This record gives calculated outward shift of the neighbours, defect formation energy and maximum shift of a host atom for 8 point defects in crystals that contain gallium. The calculations were run in MACE with MACE-MPA-0+D3(BJ).

```
crystal	crystal structure	defect	mean outward shift of neighbours (Å)	defect formation energy (eV)	max. shift of a host atom (Å)
GaInS2	R3m	Ga-on-In antisite, cell of 28 atoms	-0.162	-0.403	0.20
Ga3In3Sb2As4	Cm	In-on-Ga antisite (next to 3 As and 1 Sb), cell of 24 atoms	0.119	0.154	0.14
Ga4SbAs2P	Pmm2	Sb-on-As antisite (site 2 of 2), cell of 32 atoms	0.134	0.574	0.16
Ga4TeSeS2	P3m1	Ga-on-Te antisite, cell of 32 atoms	-0.329	1.679	0.38
GaIn4As5	R3m	In vacancy (site 3 of 4), cell of 29 atoms	-0.379	2.224	0.39
GaIn5P6	P-4m2	P vacancy (site 1 of 3), cell of 23 atoms	-0.310	2.349	0.47
AlGaIn2O6	R3	In-on-Al antisite, cell of 40 atoms	0.173	3.864	0.23
AlGa2InO6	R3	In vacancy, cell of 39 atoms	0.056	7.822	0.27
```

As a rule, where the outward shift of the neighbours was larger, the maximum shift of a host atom was smaller. Against the tendency, the In-on-Al antisite in AlGaIn2O6 shows a larger outward shift of the neighbours than the In-on-Ga antisite in Ga3In3Sb2As4 (0.173 Å vs. 0.119 Å), while its maximum shift of a host atom is larger (0.23 Å vs. 0.14 Å). The In-on-Al antisite in AlGaIn2O6 came out with the largest outward shift of the neighbours, 0.173 Å. At the other end, the In vacancy in GaIn4As5 gave −0.379 Å.

All defects were neutral, and their energies referred to atoms exchanged with the pure elements.